# Crystals of two elements: calculated volume per atom and density of states near the Fermi level

The table below lists the volume per atom and density of states near the Fermi level of 17 crystals of two elements, as calculated with PBEsol in VASP.

| crystal | structure | volume per atom (Å³) | DOS within 0.2 eV of the Fermi level (states/eV per atom) |
|---|---|---|---|
| NbN | P-62m | 11.231 | 0.143 |
| NiH3 | R-3c | 5.876 | 0.184 |
| CaGa6 | Pm-3m | 29.276 | 0.233 |
| Cu5Pt | C2/m | 12.114 | 0.324 |
| CuSn | R-3m | 18.184 | 0.353 |
| Al6Ag | R-3 | 16.329 | 0.360 |
| Ga5Hg | P-6m2 | 18.960 | 0.360 |
| Au4C3 | R-3m | 14.100 | 0.419 |
| Al4Cd | R-3m | 17.381 | 0.429 |
| InP | WC type | 21.053 | 0.480 |
| AuSn4 | I4_1/a | 25.239 | 0.491 |
| ZrP2 | P6/mmm | 15.922 | 0.592 |
| MnAu | CsCl type | 15.438 | 0.641 |
| GaNi3 | Cu3Au type | 10.988 | 0.941 |
| Co3Pt2 | P-3m1 | 12.598 | 0.958 |
| PtIr4 | I4/m | 14.259 | 1.043 |
| V3Pb | Pm-3n | 15.231 | 1.363 |

No clear relation between density of states near the Fermi level and volume per atom is apparent in this table. Of the crystals in the table, CaGa6 has the largest volume per atom, at 29.276 Å³, and NiH3 has the smallest, at 5.876 Å³.